Density and formation energy in a set of crystals of space group P6/mmm

Here we have 13 crystals of space group P6/mmm, and for each of them the density and formation energy as calculated with LDA. The calculations were run in CP2K.

| crystal | density (g/cm³) | formation energy (eV/atom) |
|---|---|---|
| CoSn | 9.22 | -0.0465 |
| LaNi3Cu2 | 8.87 | -0.2147 |
| LaCu5 | 8.49 | -0.1282 |
| YNi5 | 8.40 | -0.3434 |
| YCo5 | 8.30 | -0.0848 |
| KIn9Co2 | 7.40 | -0.1197 |
| KIn9Ni2 | 7.25 | -0.1568 |
| KGa9Co2 | 6.57 | -0.2727 |
| FeSi | 5.64 | -0.3522 |
| YP2 | 4.73 | -0.8495 |
| LaH2F | 3.97 | -1.7232 |
| ScB2 | 3.85 | -0.9279 |
| KAl9Co2 | 3.30 | -0.3373 |

Of all the crystals listed, CoSn has the highest formation energy (-0.0465 eV/atom) and LaH2F the lowest (-1.7232 eV/atom). On the whole, crystals with a higher formation energy also have a higher density, though the pattern is not without exceptions. YCo5 does not fit this tendency: its formation energy is higher than that of LaNi3Cu2 (-0.0848 eV/atom against -0.2147 eV/atom), yet its density is lower (8.30 g/cm³ against 8.87 g/cm³). Compare YNi5 with KAl9Co2. The formation energy is almost equal (-0.3434 eV/atom against -0.3373 eV/atom), while the density is 8.40 g/cm³ for the one and 3.30 g/cm³ for the other.